The minimum direct gaps of crystals that contain aluminium

For 7 crystals that contain aluminium, the following table gives the minimum direct gaps as calculated with r2SCAN+rVV10 in the unnamed code. Before these calculations, the crystal structures are relaxed with PBE. Unlike the other values, the mean atomic mass follows from the formula and requires no calculation.

| crystal | minimum direct gap (eV) | mean atomic mass (u) |
|---|---|---|
| Al3BSb4 (P-43m) | 0.711 | 72.3 |
| Sc2AlGaInN5 (Cm) | 2.470 | 37.1 |
| Zn2Al3InO8 (Cm) | 2.587 | 32.5 |
| Zn2Al3GaO8 (Cm) | 2.711 | 29.2 |
| ScZn2Al3O8 (Cm) | 3.301 | 27.5 |
| LaYAl2O6 (P4/mmm) | 3.743 | 37.8 |
| LaLuAl2O6 (I-42m) | 4.331 | 46.4 |

The table shows no clear relation between the mean atomic mass and the minimum direct gap. The minimum direct gap is largest for LaLuAl2O6, at 4.331 eV, and smallest for Al3BSb4, at 0.711 eV.